Calculated distance to the site's neighbours, density of states near the Fermi level and change in volume per atom of point defects in crystals that contain tungsten

For 17 point defects in crystals that contain tungsten, the distance to the site's neighbours, density of states near the Fermi level and change in volume per atom were determined by calculation. The method was PBEsol and the code was VASP 6.6.1.

| crystal | crystal structure | defect | mean distance to neighbours (Å) | DOS within 0.4 eV of the Fermi level (states/eV per atom) | change in volume (%) |
|---|---|---|---|---|---|
| WB2 | P6_3/mmc | 4.17% N | 1.598 | 0.38 | 0.4 |
| Ba2CoWO6 | Fm-3m | Cr-doped, cell of 40 atoms | 2.014 | 0.23 | -0.6 |
| NbWC | P3m1 | Fe-doped, cell of 27 atoms | 2.023 | 0.43 | -1.1 |
| Ti2NbWO8 | Pm | 6.25% F | 2.132 | 0.39 | 0.8 |
| TiWN2 | P-6m2 | 5.56% C | 2.156 | 0.26 | 0.3 |
| Hf3W3C5 | Cm | 16.7% Ta | 2.190 | 0.35 | -1.0 |
| WMoC2 | Pmm2 | 25% B | 2.211 | 0.35 | 2.1 |
| RuWO4 | Cmmm | 12.5% P | 2.237 | 0.36 | 9.7 |
| WN | WC type | 25% O, +0.8% biaxial strain in the (0001) plane | 2.278 | 0.47 | 2.0 |
| W2B | I4/mcm | 12.5% C | 2.385 | 0.55 | -0.4 |
| WP2 | Cmc2_1 | Sn-doped, cell of 36 atoms | 2.403 | 0.22 | 1.8 |
| W3Mo2P3C2 | P3m1 | 25% Ta | 2.405 | 0.34 | 1.0 |
| TaCo6W | P-6m2 | 16.7% Pt | 2.587 | 0.78 | 6.6 |
| Ta2WMoSi8 | Cmm2 | 25% Nb | 2.649 | 0.25 | 0.0 |
| WMo3 | Cmmm | 16.7% Ta | 2.749 | 0.52 | 1.6 |
| Al10WMo | P312 | In-doped, cell of 48 atoms | 2.846 | 0.20 | 1.1 |
| W7Mo | Pm-3 | 25% Pb | 2.891 | 0.56 | 1.1 |

Comparison of the density of states near the Fermi level with the change in volume per atom reveals no consistent trend across these crystals.